### Calculated c-axis thermal expansion coefficient at 300 K and elastic constant C12 of crystals of space group P4/mmm

For 9 crystals of space group P4/mmm, the table shows the c-axis thermal expansion coefficient at 300 K and elastic constant C12. These were obtained from PET-OMAD-S calculations in UPET 0.3.1.

| crystal | c-axis thermal expansion coefficient at 300 K (×10⁻⁶/K) | C12 (GPa) |
|---|---|---|
| HfTa3C4 | 5.2 | 255 |
| HfNbC2 | 5.8 | 203 |
| WMo3 | 5.4 | 187 |
| HfTiC2 | 7.2 | 184 |
| NbAlRu2 | 8.3 | 159 |
| NbIr | 15.1 | 126 |
| Cd3SnS4 | 17.7 | 60 |
| GaAlN2 | 11.2 | 19 |
| K2PtBr4 | 122.8 | 5 |

The elastic constant C12 is highest for HfTa3C4, with 255 GPa. It is lowest for K2PtBr4, with 5 GPa. The table shows an inverse link. A higher elastic constant C12 mostly comes with a smaller c-axis thermal expansion coefficient at 300 K. HfNbC2 does not fit the pattern when set beside WMo3. Its elastic constant C12 is higher (203 GPa against 187 GPa). Its c-axis thermal expansion coefficient at 300 K is larger (5.8 ×10⁻⁶/K against 5.4 ×10⁻⁶/K).